## The formation energy, band gap and density of crystals of space group P6_3/mmc

For 9 crystals of space group P6_3/mmc we tabulate the formation energy, band gap and density. These are computed results, obtained with vdW-DF-C09 using SIESTA.

```
crystal  formation energy (eV/atom)  band gap (eV)  density (g/cm³)
ZnAg3                        −0.055          0.000             10.2
MoTe2                        −0.198          0.695              7.7
SrInSn                       −0.623          0.000              5.8
SrGaSn                       −0.673          0.000              5.5
GaSe                         −0.585          0.772              5.1
LiInO2                       −1.771          1.756              4.6
LiGaO2                       −1.954          2.574              4.1
LiAlO2                       −2.691          3.745              2.7
BN                           −1.550          3.047              2.4
```

The highest formation energy in the table belongs to ZnAg3, at −0.055 eV/atom, and the lowest to LiAlO2, at −2.691 eV/atom. As a general trend, a crystal with a higher formation energy tends to have a higher density too. The trend does not hold for BN and LiGaO2. Although the formation energy of BN is higher (−1.550 eV/atom against −1.954 eV/atom), its density of 2.4 g/cm³ is lower than the 4.1 g/cm³ of LiGaO2.